Calculations with r2SCAN in the unnamed plane-wave code gave the maximum atomic spin moment and density of states near the Fermi level of 7 films that contain vanadium. The table shows the results.

```
crystal              crystal structure                    film  max. spin moment of an atom (μB)  DOS within 0.2 eV of the Fermi level (states/eV per atom)
Ti3V10Mo2C10(11-20)                  –  7 Å, Mo at the surface                              0.81                                                        0.5
VO2(101)                      P4_2/mnm                   7.2 Å                              1.47                                                        0.2
Ta5V3Pd(100)                         –  10 Å, V at the surface                              2.33                                                        1.1
NbVC2(11-20)                     P-6m2                   5.9 Å                              0.72                                                        0.5
Ti2VSi2Ge(010)                       –   9 Å, V at the surface                              1.66                                                        0.6
Zr2Ti3V10C10(11-20)                  –  7 Å, Zr at the surface                              0.74                                                        0.4
Ta2NbV2Si2Ge2(001)                   –  13 Å, V at the surface                              1.68                                                        0.7
```

The density of states near the Fermi level tends to follow the maximum atomic spin moment. When the maximum atomic spin moment is larger, the density of states near the Fermi level is mostly higher. VO2(101) and NbVC2(11-20) go against this trend. VO2(101) has the larger maximum atomic spin moment of the two, 1.47 μB against 0.72 μB. Yet its density of states near the Fermi level is lower: 0.2 states/eV per atom against 0.5 states/eV per atom. Of all crystals here, Ta5V3Pd(100) has the highest density of states near the Fermi level, with 1.1 states/eV per atom. At the other end is VO2(101), with 0.2 states/eV per atom.